**Crystals that contain zinc: mean nearest-neighbour distance and minimum direct gap**

Here we look at 8 crystals that contain zinc. For each one, the table gives the mean nearest-neighbour distance and minimum direct gap, calculated with PBE using VASP.

<table>
<tr><th>crystal</th><th>mean nearest-neighbour distance (Å)</th><th>minimum direct gap (eV)</th></tr>
<tr><td>MgZnSiO4 (C2/m)</td><td>1.7907</td><td>3.124</td></tr>
<tr><td>Mg2Zn2TeSeS2 (P1)</td><td>2.4527</td><td>1.437</td></tr>
<tr><td>SrZnTeO (Cmcm)</td><td>2.3600</td><td>1.353</td></tr>
<tr><td>ZnPb2Cl6 (I4/mmm)</td><td>2.6815</td><td>2.779</td></tr>
<tr><td>Zn2Hg2SeS3 (Pmm2)</td><td>2.4481</td><td>0.268</td></tr>
<tr><td>MgZn4O5 (R-3m)</td><td>2.1543</td><td>1.204</td></tr>
<tr><td>Zn3CdTe2Se2 (P-4m2)</td><td>2.5983</td><td>0.688</td></tr>
<tr><td>SrZn2P2 (P-3m1)</td><td>2.5917</td><td>0.844</td></tr>
</table>

Of all the crystals in the table, MgZnSiO4 has the largest minimum direct gap, 3.124 eV, and Zn2Hg2SeS3 has the smallest, 0.268 eV. For this set of crystals, there is no clear link between the minimum direct gap and the mean nearest-neighbour distance. On average, the minimum direct gap is 0.798 eV for the 3 crystals that contain selenium and 1.861 eV for the remaining ones.